We calculated the defect formation energy, gap between filled and empty levels and maximum shift of a host atom of 14 point defects in crystals that contain chlorine with PBE, using GPAW, and the results are collected in the following table.

```
crystal	crystal structure	defect	defect formation energy (eV)	gap between filled and empty levels (eV)	max. shift of a host atom (Å)
BaCl2	Pnma	Ba vacancy, cell of 23 atoms	9.642	0.00	0.7
CaClF	–	F vacancy (site 1 of 3), sheet, cell of 35 atoms	6.244	0.00	0.5
CsKTeCl6	F-43m	Cs vacancy, cell of 35 atoms	4.724	0.00	0.0
Li4BrCl3	Cmmm	Cl-on-Li antisite (next to 1 Br and 5 Cl), cell of 32 atoms	4.500	2.15	0.6
BaClF	P4/nmm	Cl vacancy, cell of 23 atoms	4.472	0.48	0.0
NaLiBrCl	R3m	Li vacancy, cell of 27 atoms	4.091	0.00	0.2
Na3BrCl2	P-6m2	Cu interstitial, cell of 25 atoms	3.460	0.00	0.2
LiCl	rock salt	Li interstitial, cell of 55 atoms	3.151	0.00	0.4
Na2BrCl	R-3m	Na interstitial, cell of 29 atoms	2.290	0.00	0.5
Bi4BrCl3O4	Amm2	Br interstitial, cell of 25 atoms	1.979	0.00	2.6
Li5PCl2	P2/m	Li vacancy (site 1 of 5), cell of 31 atoms	1.911	0.00	0.3
Rb2TeCl6	Fm-3m	Cl interstitial, cell of 37 atoms	1.191	0.80	2.2
Tl3Br2Cl	P-6m2	Tl interstitial, −2.4% biaxial strain in the (0001) plane, cell of 25 atoms	1.121	0.00	0.9
Li2BrCl	R-3m	Br-on-Cl antisite, cell of 28 atoms	0.472	5.07	0.1
```

In the present data, the defect formation energy gives no reliable indication of the maximum shift of a host atom.

The energies of the neutral defects studied here correspond to the exchange of atoms with the pure elements.